**Crystals of space group P4/mmm that contain oxygen and their formation energies**

Calculations with RPA@r2SCAN in VASP provided the formation energies for the 9 crystals of space group P4/mmm that contain oxygen in the following table. All calculations use structures relaxed beforehand with HSE06. No calculation is needed for the mean atomic mass, which is determined by the formula.

| crystal | mean atomic mass (u) | formation energy (eV/atom) |
|---|---|---|
| LaYAl2O6 | 38 | -3.60 |
| KNaTa2O6 | 52 | -2.86 |
| CeSnO4 | 54 | -2.54 |
| MgScNO | 25 | -2.50 |
| SrCaGe2O6 | 37 | -2.48 |
| BaCaSn2O6 | 51 | -2.45 |
| YMgNO | 36 | -2.33 |
| Sr2LiAuO4 | 55 | -2.08 |
| LaMgNO | 48 | -1.85 |

For formation energy, the extremes are LaMgNO with -1.85 eV/atom and LaYAl2O6 with -3.60 eV/atom. Between formation energy and mean atomic mass, the table shows no evident trend. A mean formation energy of -2.23 eV/atom holds for the 3 crystals that contain magnesium, against -2.67 eV/atom for all others. With almost equal formation energy, -2.54 eV/atom for CeSnO4 and -2.50 eV/atom for MgScNO, the two differ clearly in mean atomic mass: 54 u against 25 u.